The table below lists the effective electron mass and density of 7 crystals that contain tellurium, all calculated with r2SCAN in VASP.

| crystal | structure | electron mass (mₑ) | density (g/cm³) |
|---|---|---|---|
| Zn2Cd4Te5Se | Pmm2 | 0.10 | 5.64 |
| Cd3Te2Se | P3m1 | 0.10 | 5.61 |
| Cd4TeSe2S | Cm | 0.11 | 5.40 |
| MgTe2 | Pa-3 | 0.51 | 5.24 |
| Mg6Zn2Te7Se | Imm2 | 0.77 | 5.02 |
| MgZn3Te2Se2 | Pm | 0.14 | 4.95 |
| Ca3Te2Se | P-6m2 | 0.51 | 4.09 |

Averaged over the 3 crystals that contain cadmium, the effective electron mass is 0.10 mₑ, compared with 0.48 mₑ for the remaining crystals. There is a tendency here: the higher the density, the smaller the effective electron mass. It does not hold for every pair. Not every pair follows this. The effective electron mass of MgTe2 (0.51 mₑ) is larger than that of MgZn3Te2Se2 (0.14 mₑ), even though MgTe2 has a higher density, 5.24 g/cm³ against 4.95 g/cm³.